Using VASP with AM05, we calculated the mean nearest-neighbour distance and effective hole mass of 10 crystals that contain boron. The results are tabulated here.

| crystal | structure | mean nearest-neighbour distance (Å) | hole mass (mₑ) |
|---|---|---|---|
| B3P2N | Imm2 | 1.7133 | 0.3 |
| AlBN2 | P3m1 | 1.6409 | 0.8 |
| GaB2PN2 | I-4m2 | 1.7710 | 0.3 |
| Al4GaBN6 | P3m1 | 1.8106 | 0.8 |
| Cs2GaBSe6 | P2_1 | 2.4882 | 1.6 |
| ScAl4BN6 | P3m1 | 1.8244 | 1.1 |
| YAl4BN6 | P3m1 | 1.8389 | 0.7 |
| AlInB2O6 | R-3 | 1.5162 | 2.6 |
| GaBPN | P3m1 | 1.7730 | 0.4 |
| AlB2PN2 | I-4m2 | 1.7643 | 0.4 |

In this set, effective hole mass and mean nearest-neighbour distance appear unrelated. The largest mean nearest-neighbour distance in the table belongs to Cs2GaBSe6 (2.4882 Å), the smallest to AlInB2O6 (1.5162 Å).

Calculations of this kind do not show whether all of these crystals can be made, and some exist only on paper.